The following table contains calculated density, formation energy and lattice parameter a for 17 crystals with the rock-salt structure. All calculations used PET-OMat-S and were run in UPET 0.3.1.

```
crystal	density (g/cm³)	formation energy (eV/atom)	a (Å)
KBr	2.61	-1.8721	6.714
SmTe	7.45	-1.3954	6.282
ZrS	5.73	-1.3794	5.227
TaB	13.11	-0.6762	4.597
PbSe	7.91	-0.5674	6.217
ZnS	4.85	-0.4980	5.109
TiGe	5.71	-0.4754	5.195
SnSe	5.91	-0.4413	6.057
YHg	8.20	-0.2748	6.167
GeSe	5.52	-0.2046	5.671
CoP	6.04	-0.0723	4.624
NiAs	7.47	-0.0269	4.916
MoP	6.92	0.0062	4.957
NiSi	5.40	0.0333	4.743
WN	15.69	0.2093	4.375
BAs	5.83	0.9049	4.605
LiC	1.64	1.8784	4.252
```

The lattice parameter a ranges from 4.252 Å for LiC to 6.714 Å for KBr. On the whole, the formation energy tends to be lower where the lattice parameter a is larger. A comparison of GeSe and TaB runs against this tendency. GeSe has the larger lattice parameter a of the two (5.671 Å against 4.597 Å), while its formation energy (-0.2046 eV/atom) is higher than that of TaB (-0.6762 eV/atom). Although the lattice parameter a is nearly identical for TaB (4.597 Å) and BAs (4.605 Å), their formation energies differ markedly, at -0.6762 eV/atom and 0.9049 eV/atom. A mean lattice parameter a of 5.982 Å is found for the 3 crystals that contain selenium, and a mean of 5.126 Å for all others. The lattice parameter a rises steadily on going down the group in the series GeSe 5.671 Å, SnSe 6.057 Å, PbSe 6.217 Å.